This table lists the minimum direct gaps of 10 crystals with the zinc-blende structure, which I calculated with HSE06+D3(BJ) in VASP. The structures used here had already been relaxed with PBEsol. The mean atomic mass is not a result of the calculations. It follows directly from each formula.

```
crystal	mean atomic mass (u)	minimum direct gap (eV)
SnC	65.4	1.698
CdS	72.2	2.204
CuI	95.2	2.695
AlAs	51.0	2.849
GaN	41.9	3.048
ZnS	48.7	3.483
MgSe	51.6	3.653
BAs	42.9	4.133
BeSe	44.0	5.545
SiC	20.0	5.754
```

I find the largest minimum direct gap for SiC (5.754 eV) and the smallest minimum direct gap for SnC (1.698 eV). Crystals with a higher mean atomic mass mostly have a smaller minimum direct gap. This does not hold for CuI and SnC: CuI has the higher mean atomic mass of the two, 95.2 u against 65.4 u, and still the larger minimum direct gap, 2.695 eV against 1.698 eV.